**Calculated Young's modulus, density and bulk modulus of crystals of space group Cm**

Below, 13 crystals of space group Cm are listed together with their Young's modulus, density and bulk modulus. All values were computed in UPET with PET-MAD-S 1.6.

\begin{tabular}{lrrr}
\hline
crystal & Young's modulus (GPa) & density (g/cm³) & bulk modulus (GPa) \\
\hline
Al3GaIn2Sb6 & 65.03 & 4.938 & 47.92 \\
Sr3CdSiGe4 & 64.96 & 5.122 & 46.60 \\
Zr3HfSi4C8 & 140.73 & 5.375 & 167.36 \\
AlGa2Cd3Sb3Te3 & 52.79 & 5.408 & 41.98 \\
Al3Ga3Bi2Sb3As & 73.39 & 5.492 & 49.67 \\
Ba3CdSiGe4 & 64.37 & 5.678 & 43.50 \\
Ge2SnC3 & 295.22 & 6.239 & 162.54 \\
Ga5InN6 & 246.38 & 6.298 & 179.73 \\
TaNb2C3 & 220.61 & 9.573 & 230.02 \\
TaNbBiAs & 198.10 & 11.558 & 134.23 \\
ZrHf5Ga2N2 & 212.26 & 11.625 & 128.78 \\
HfTa2NbC4 & 391.15 & 12.384 & 251.16 \\
VW2CN2 & 470.60 & 12.970 & 303.89 \\
\hline
\end{tabular}

A higher Young's modulus is, for most entries, accompanied by a higher density. This does not apply to every pair. Al3GaIn2Sb6 has a higher Young's modulus than AlGa2Cd3Sb3Te3 (65.03 GPa and 52.79 GPa) and nevertheless a lower density (4.938 g/cm³ and 5.408 g/cm³). Among the entries, 3 crystals contain niobium. Their mean density is 11.172 g/cm³, against 6.915 g/cm³ for the rest of the table.